Below are 11 crystals that contain copper with their Fermi velocity, density of states near the Fermi level and Poisson's ratio. We computed them with LDA, using CP2K.

\begin{tabular}{lrrr}
\hline
crystal & mean Fermi velocity (×10⁵ m/s) & DOS within 0.2 eV of the Fermi level (states/eV per atom) & Poisson's ratio \\
\hline
AlNiCu (P3m1) & 5.1 & 0.51 & 0.3323 \\
CuTe (rock salt) & 9.7 & 0.48 & 0.3517 \\
NiCu2Hg (P4/mmm) & 5.8 & 0.30 & 0.3450 \\
YCu2Pb (Heusler) & 9.0 & 0.31 & 0.3394 \\
Al3Cu (P4/mmm) & 10.5 & 0.28 & 0.2736 \\
Al3Cu (C2/m) & 11.3 & 0.32 & 0.3254 \\
CuO (rock salt) & 5.0 & 0.68 & 0.3965 \\
Cu2C (antifluorite) & 7.0 & 0.47 & 0.3454 \\
CuO (zinc blende) & 3.0 & 1.08 & 0.4477 \\
Al3Cu (Cu3Au type) & 12.5 & 0.34 & 0.3351 \\
CuSe (zinc blende) & 5.6 & 0.75 & 0.4365 \\
\hline
\end{tabular}

Of all crystals here, CuO (zinc blende) has the highest Poisson's ratio (0.4477) and Al3Cu (P4/mmm) the lowest Poisson's ratio (0.2736). In most cases, the crystal with the higher density of states near the Fermi level also has the higher Poisson's ratio. AlNiCu and NiCu2Hg break the trend. With 0.51 states/eV per atom, the density of states near the Fermi level of AlNiCu is higher than the 0.30 states/eV per atom of NiCu2Hg. The Poisson's ratio of AlNiCu is lower, though: 0.3323 against 0.3450.